For this table we took 17 crystals of space group P3m1 and ran PBE calculations in CP2K to get their effective hole masses. All the crystal structures had been relaxed beforehand with PBE+D3(BJ), and those were the structures the calculations used. Unlike the other columns, the mean atomic mass needed no calculation, since the formula fixed it.

| crystal | mean atomic mass (u) | hole mass (mₑ) |
|---|---|---|
| YAlO3 | 33 | 1.31 |
| W4TeSe7 | 118 | 1.11 |
| W4Se3S5 | 94 | 0.94 |
| Sn5SeS9 | 64 | 0.54 |
| W3MoSeS7 | 79 | 0.83 |
| Zr2SeS3 | 60 | 0.30 |
| Hf5SeS9 | 84 | 0.31 |
| W4Se7S | 110 | 0.93 |
| WMoSe2S2 | 84 | 0.81 |
| Hf2SeS3 | 89 | 0.30 |
| Zr2HfSeS5 | 67 | 0.30 |
| W2SeS3 | 90 | 0.67 |
| HfSeS | 97 | 0.31 |
| Sn2SeS3 | 69 | 0.72 |
| GeSnSeS3 | 61 | 0.64 |
| ZrHf3Se4S4 | 89 | 0.29 |
| HfSnS4 | 71 | 0.81 |

Put side by side, mean atomic mass and effective hole mass showed no clear relation for these crystals. Looking down the effective hole mass column, YAlO3 came out on top with 1.31 mₑ, while ZrHf3Se4S4 was at the other end with 0.29 mₑ. We should keep in mind that calculations of this kind do not settle whether all of these crystals can be made. Some are known only on paper.